Point defects in crystals that contain nitrogen: maximum atomic spin moment and maximum gap near the Fermi level

For 12 point defects in crystals that contain nitrogen, the maximum atomic spin moment and maximum gap near the Fermi level were calculated with PBE using VASP 6.6.1, and the results are given below. The crystal structures had been relaxed with r2SCAN before these calculations.

| crystal | crystal structure | defect | max. spin moment of an atom (μB) | max. gap near the Fermi level (eV) |
|---|---|---|---|---|
| Si2GeN4 | P1 | Si vacancy (site 8 of 8), cell of 27 atoms | 0.64 | 2.460 |
| Ga3AlN4 | P3m1 | Al vacancy, cell of 31 atoms | 0.50 | 1.075 |
| ScAlN2 | Pna2_1 | Al vacancy, cell of 31 atoms | 0.42 | 2.122 |
| Ge3N4 | I-43d | C-doped, cell of 28 atoms | 0.37 | 0.872 |
| ScAl2N3 | P6_3mc | 4.17% C | 0.32 | 1.943 |
| Si5GeN8 | Pm | 20% Ga | 0.31 | 3.502 |
| Al2InN3 | Cm | far pair of C dopants, cell of 36 atoms | 0.30 | 0.995 |
| Hf3Ge3N8 | Imm2 | C-doped, cell of 28 atoms | 0.28 | 0.254 |
| Li4HN | I4_1/a | Si-doped, cell of 60 atoms | 0.19 | 0.984 |
| ScN | zinc blende | Pb-doped, cell of 32 atoms | 0.12 | 1.540 |
| Sc2GaIn2N5 | Cm | N vacancy (site 2 of 5), cell of 29 atoms | 0.10 | 1.158 |
| AlN | wurtzite | Al interstitial, cell of 49 atoms | 0.04 | 1.977 |

No clear connection between the maximum gap near the Fermi level and the maximum atomic spin moment can be seen in this table. A similar maximum gap near the Fermi level does not mean a similar maximum atomic spin moment here: ScAl2N3 with 4.17% C and the Al interstitial in AlN have 1.943 eV and 1.977 eV, but 0.32 μB and 0.04 μB.